We have now calculated the Debye temperature and maximum zone-centre phonon frequency without LO shift for 13 crystals that contain indium, using MACE-MPA-0 in MACE 0.3.16, and the results are collected in the table.

```
crystal            elastic Debye temperature (K)  max. phonon at Γ, no LO shift (cm⁻¹)
InAuS2 (R-3m)                             187.96                                 384.0
SrMnIn2 (I4/mmm)                          190.20                                 155.3
InCoSn2 (P-6m2)                           196.73                                 189.9
Be4InAu3 (R3)                             227.37                                 364.1
Mn2AlGaIn2 (P4mm)                         252.53                                 256.4
Sc2InCo (P4/mmm)                          317.11                                 225.6
AlGaInP3 (Imm2)                           383.49                                 411.5
In5BN6 (R3)                               387.90                                 611.1
AlGaIn2O6 (Imm2)                          392.47                                 729.8
GaInN2 (P3m1)                             430.66                                 633.8
GaIn2N3 (Immm)                            505.81                                 502.9
Mg2Ga3InO8 (R-3m)                         542.28                                 631.6
LuSc2InN4 (P2/m)                          612.67                                 595.5
```

- Where the maximum zone-centre phonon frequency without LO shift is higher, the Debye temperature is usually higher too.
- A case that breaks the pattern is AlGaIn2O6 next to LuSc2InN4. Its maximum zone-centre phonon frequency without LO shift is higher, 729.8 cm⁻¹ compared with 595.5 cm⁻¹, and still its Debye temperature is lower, 392.47 K compared with 612.67 K.
- The mean Debye temperature is 484.26 K among the 4 crystals that contain nitrogen and 298.90 K among those that don't.
- The Debye temperature ranges from 187.96 K for InAuS2 up to 612.67 K for LuSc2InN4.